Maximum atomic spin moment and maximum gap near the Fermi level calculated for point defects in crystals that contain nitrogen

For 11 point defects in crystals that contain nitrogen, we calculated the maximum atomic spin moment and maximum gap near the Fermi level with LAK, using VASP. The results are collected in the table below. The geometries were taken from a preceding relaxation with r2SCAN.

| crystal | crystal structure | defect | max. spin moment of an atom (μB) | max. gap near the Fermi level (eV) |
|---|---|---|---|---|
| AlIn2N3 | P3m1 | In vacancy (site 2 of 2), cell of 23 atoms | 0.6 | 0.6 |
| Ti5SiN8 | I-4 | Ti vacancy (site 1 of 2), cell of 27 atoms | 0.5 | 1.0 |
| Li3N | P6/mmm | C-doped, cell of 32 atoms | 0.4 | 1.0 |
| Al3Ga2InN6 | Cm | Ga vacancy (site 1 of 2), cell of 23 atoms | 0.5 | 1.1 |
| CN | Pnnm | As-doped, cell of 32 atoms | 0.2 | 1.4 |
| ZnGeN2 | Pna2_1 | V-doped, cell of 32 atoms | 1.0 | 1.7 |
| Zr3Sn3N8 | R-3m | Zr vacancy (6-fold site), cell of 27 atoms | 0.4 | 2.1 |
| SiN2 | Pa-3 | As-doped, cell of 24 atoms | 0.2 | 2.3 |
| Hf2CN4 | P-3m1 | Bi-doped, cell of 28 atoms | 0.1 | 2.3 |
| Si3Ge3N8 | Cc | Si vacancy (site 1 of 3), cell of 27 atoms | 0.7 | 2.5 |
| AlN | wurtzite | Al vacancy, cell of 35 atoms | 0.5 | 3.6 |

The values of the maximum atomic spin moment span a range between Bi-doped Hf2CN4, at 0.1 μB, and V-doped ZnGeN2, at 1.0 μB. Sorting the crystals by maximum atomic spin moment does not bring any clear order into their maximum gaps near the Fermi level.